For 10 crystals of space group Pbam that contain boron, the volume per atom and formation energy were calculated with PBE, using VASP, and are listed in the table. Unlike the other columns, the mean atomic mass is taken from the formula, not calculated.

\begin{tabular}{lrrr}
\hline
crystal & volume per atom (Å³) & formation energy (eV/atom) & mean atomic mass (u) \\
\hline
Co3Ag2B2 & 10.8 & 0.23 & 59 \\
Sm2Co5B2C2 & 11.2 & 0.01 & 58 \\
TmCoB4 & 9.2 & -0.62 & 45 \\
HoVB3C & 9.6 & -0.57 & 43 \\
DyCrB4 & 9.8 & -0.67 & 43 \\
SmMnB4 & 10.0 & -0.57 & 41 \\
YCrB4 & 9.8 & -0.67 & 31 \\
Li2Co3B2 & 9.1 & -0.23 & 30 \\
ScNiB4 & 8.8 & -0.56 & 24 \\
ScMnB3C & 8.4 & -0.49 & 24 \\
\hline
\end{tabular}

On the whole, the volume per atom and the mean atomic mass rise together: a larger volume per atom mostly goes with a higher mean atomic mass. For SmMnB4 and TmCoB4, the relation is reversed. The volume per atom of SmMnB4 is larger (10.0 Å³ against 9.2 Å³), but its mean atomic mass is lower (41 u against 45 u).

A similar volume per atom does not mean a similar mean atomic mass. For TmCoB4 and Li2Co3B2, the volume per atom is 9.2 Å³ and 9.1 Å³, while the mean atomic mass is 45 u and 30 u. The volume per atom ranges from 8.4 Å³ for ScMnB3C to 11.2 Å³ for Sm2Co5B2C2.

PBE usually gives volumes slightly larger than measured, and so densities slightly too low.